### Crystals that contain zirconium: band gaps

Using GPAW 26.7.0 with PBE, we computed the band gaps of 8 crystals that contain zirconium. The table gives the values. Structure relaxation had been done in advance, with PBEsol. The mean atomic mass needed no calculation beyond the formula.

```
crystal     structure  mean atomic mass (u)  band gap (eV)
Zr3Ga2Cu4       P-62m                 74.14          0.000
ZrTiGe2          Pmma                 71.09          0.000
ZrRu5N6         P-3m1                 56.72          0.000
Ba3ZrTi2O9      P-3m1                 49.53          2.167
ZrAl3          I4/mmm                 43.04          0.000
Sr3ZrTi2O9     P4/mmm                 39.59          1.859
ZrTiO4         P2_1/c                 33.85          2.221
Ca2ZrTiO6         R3m                 31.52          2.925
```

On the whole, the mean atomic mass tended to be lower where the band gap was larger. The trend did not hold for Ba3ZrTi2O9 and ZrAl3: Ba3ZrTi2O9 had the larger band gap (2.167 eV, against 0.000 eV for ZrAl3), but its mean atomic mass, 49.53 u, was higher than that of ZrAl3, 43.04 u. The mean band gap was 2.293 eV among the 4 crystals that contain oxygen and 0.000 eV among the rest.